Below are 9 crystals that contain germanium with their minimum optical phonon frequency, bulk modulus, transverse speed of sound and density. All values were calculated with r2SCAN using GPAW.

| crystal | min. optical phonon at Γ (cm⁻¹) | bulk modulus (GPa) | transverse speed of sound (km/s) | density (g/cm³) |
|---|---|---|---|---|
| NaAlGe (half-Heusler) | 244 | 50.8 | 3.38 | 3.222 |
| LiAlGe (half-Heusler) | 298 | 61.7 | 4.16 | 3.298 |
| SiGe7 (P-43m) | 83 | 75.2 | 3.39 | 4.943 |
| Si3Ge5 (P-43m) | 95 | 81.4 | 3.78 | 4.263 |
| SiGe (Pmm2) | 77 | 84.8 | 4.00 | 3.895 |
| SiGe (Pmma) | 108 | 85.0 | 4.00 | 3.896 |
| Ge5C3 (P-43m) | 148 | 139.5 | 4.33 | 5.750 |
| HfTaGe2 (P4/mmm) | 61 | 142.5 | 2.48 | 11.140 |
| CoGe (P2_13) | 145 | 178.3 | 3.09 | 9.085 |

The density and the bulk modulus mostly move together, so a higher density usually means a higher bulk modulus. SiGe7 doesn't follow this tendency: its density is higher than that of SiGe (Pmm2) (4.943 g/cm³ against 3.895 g/cm³), yet its bulk modulus is lower (75.2 GPa against 84.8 GPa). The bulk modulus ranges from 50.8 GPa for NaAlGe up to 178.3 GPa for CoGe.